### A table of volume per atom, elastic constant C13, elastic constant C12 and shear modulus for crystals of space group P3m1

The table lists the calculated volume per atom, elastic constant C13, elastic constant C12 and shear modulus of 7 crystals of space group P3m1, obtained at the PBE level with GPAW 26.7.0.

| crystal | volume per atom (Å³) | C13 (GPa) | C12 (GPa) | shear modulus (GPa) |
|---|---|---|---|---|
| Si3SnC4 | 11.9 | 56.60 | 93.1 | 143.13 |
| SiPbC2 | 14.4 | 47.36 | 72.7 | 93.70 |
| CdZnS2 | 22.9 | 39.54 | 45.2 | 22.85 |
| AlGa2As3 | 23.8 | 30.56 | 38.4 | 39.86 |
| Al3SbAsP | 24.7 | 31.92 | 37.8 | 36.96 |
| In2SbP | 31.0 | 22.56 | 32.1 | 22.44 |
| Cd2HgTe3 | 36.1 | 22.14 | 28.6 | 11.79 |

Where the elastic constant C12 was higher, the shear modulus was usually higher too. One exception was CdZnS2 compared with AlGa2As3. Its elastic constant C12 was higher, at 45.2 GPa versus 38.4 GPa, but its shear modulus, at 22.85 GPa, was lower than the 39.86 GPa of AlGa2As3. The highest shear modulus belonged to Si3SnC4 (143.13 GPa), the lowest to Cd2HgTe3 (11.79 GPa).

PBE usually gives volumes slightly larger than measured ones, and so densities slightly too low.